The following table contains density of states near the Fermi level and work function for 8 films that contain niobium. The values were calculated with GPAW 26.7.0 at the PBEsol level. All crystal structures had first been relaxed with r2SCAN before the values were calculated.

```
crystal        crystal structure    film  DOS within 0.2 eV of the Fermi level (states/eV per atom)  work function (eV)
HfTaNbC3(100)               Imm2   9.5 Å                                                      0.330               3.858
HfNbC2(110)               P4/mmm   4.5 Å                                                      0.333               3.402
Ta3NbC4(010)                C2/m   6.3 Å                                                      0.409               4.270
NbN(10-10)             NiAs type  10.2 Å                                                      0.532               3.634
TaNbC2(11-20)              P-6m2   7.4 Å                                                      0.539               4.215
Nb3S4(0001)               P6_3/m   8.4 Å                                                      0.655               4.492
Ti2NbWO8(001)               Immm  10.2 Å                                                      0.658               4.356
NbS(10-10)             NiAs type  16.9 Å                                                      0.661               4.290
```

Where the density of states near the Fermi level is higher, the work function is, as a rule, larger too. This tendency is not followed by NbS(10-10) and Nb3S4(0001). Although NbS(10-10) has the higher density of states near the Fermi level (0.661 states/eV per atom against 0.655 states/eV per atom), its work function is smaller (4.290 eV against 4.492 eV). The largest work function in the table is found for Nb3S4(0001) (4.492 eV), the smallest for HfNbC2(110) (3.402 eV).